# Calculated change in volume per atom, distance to the site's neighbours and substitution energy for a set of point defects in crystals that contain silicon

The table below lists the change in volume per atom, distance to the site's neighbours and substitution energy of 13 point defects in crystals that contain silicon. All values were calculated with PET-OMat-S in UPET.

```
crystal     crystal structure                      defect  change in volume (%)  mean distance to neighbours (Å)  substitution energy (eV)
WSi2                   P6_222  Br-doped, cell of 27 atoms                 2.522                             2.74                     4.700
PdSi                     Pnma  Ag-doped, cell of 32 atoms                 0.850                             2.73                     1.929
ZrHfTi2Si8                 Cm  Sb-doped, cell of 24 atoms                 3.162                             2.71                     1.554
FeSi                    P2_13   B-doped, cell of 32 atoms                -1.543                             2.50                     1.488
Si3Ge5                   P3m1  Bi-doped, cell of 72 atoms                 1.018                             2.69                     1.185
V2CoNiSi2               P-4m2  Cr-doped, cell of 24 atoms                -0.152                             2.57                     0.946
SiGe11                   P3m1  In-doped, cell of 48 atoms                 1.429                             2.60                     0.609
CoPtSi2                Pmc2_1  Mn-doped, cell of 32 atoms                 0.253                             2.55                     0.496
SiGe3                    P3m1  Ga-doped, cell of 32 atoms                 0.197                             2.43                     0.260
Si3GeSnC3                P3m1   N-doped, cell of 32 atoms                 0.148                             2.11                     0.241
ZrSiC2                   P3m1  As-doped, cell of 48 atoms                 2.760                             2.30                    -0.064
RuSi                CsCl type  Al-doped, cell of 32 atoms                 0.117                             2.58                    -0.645
TiSi3C4                  P3m1   N-doped, cell of 32 atoms                -0.786                             1.97                    -2.017
```

The highest substitution energy in the table belongs to Br-doped WSi2, with 4.700 eV. The lowest substitution energy is that of N-doped TiSi3C4, with -2.017 eV. Crystals with a larger distance to the site's neighbours generally have a higher substitution energy as well, although the relation is not strict. In-doped SiGe11 and B-doped FeSi do not follow the tendency. The distance to the site's neighbours is 2.60 Å for In-doped SiGe11 and 2.50 Å for B-doped FeSi, so larger for In-doped SiGe11, while the substitution energy of In-doped SiGe11 (0.609 eV) is lower than that of B-doped FeSi (1.488 eV). Another exception concerns Al-doped RuSi, whose distance to the site's neighbours of 2.58 Å is larger than the 2.43 Å of Ga-doped SiGe3, while its substitution energy of -0.645 eV is nonetheless lower than the 0.260 eV of Ga-doped SiGe3. Although the distance to the site's neighbours of Br-doped WSi2 (2.74 Å) is close to that of Sb-doped ZrHfTi2Si8 (2.71 Å), the two crystals differ markedly in substitution energy: 4.700 eV against 1.554 eV.